Below are calculated net spin moment per atom and lattice parameter a for 10 crystals of space group Im-3m. The method throughout is PBEsol, and the code is VASP. Unlike the other columns, the mean atomic mass is simply worked out from the formula.

| crystal | net moment per atom (μB) | a (Å) | mean atomic mass (u) |
|---|---|---|---|
| Nb4Co7Ge6 | 0.3 | 7.6414 | 71.8 |
| Mn3FeIr12 | 0.5 | 7.5482 | 158.0 |
| Ta3NbFe12 | 0.7 | 7.2507 | 81.6 |
| TaNb3Fe12 | 0.7 | 7.2447 | 70.6 |
| LiGd3Ag4 | 2.8 | 7.0880 | 113.8 |
| CoRu7 | 0.4 | 5.9867 | 95.8 |
| Ga4Co3Ir | 0.1 | 5.7988 | 81.0 |
| Co4SiGe3 | 0.3 | 5.7025 | 60.2 |
| Co7Ru | 1.7 | 5.6190 | 64.2 |
| Co3Cu5 | 0.5 | 5.6015 | 61.8 |

Of all the entries, LiGd3Ag4 has the largest net spin moment per atom, at 2.8 μB, and Ga4Co3Ir has the smallest, at 0.1 μB. Do not look for a trend between the net spin moment per atom and the mean atomic mass here, because the table does not show one.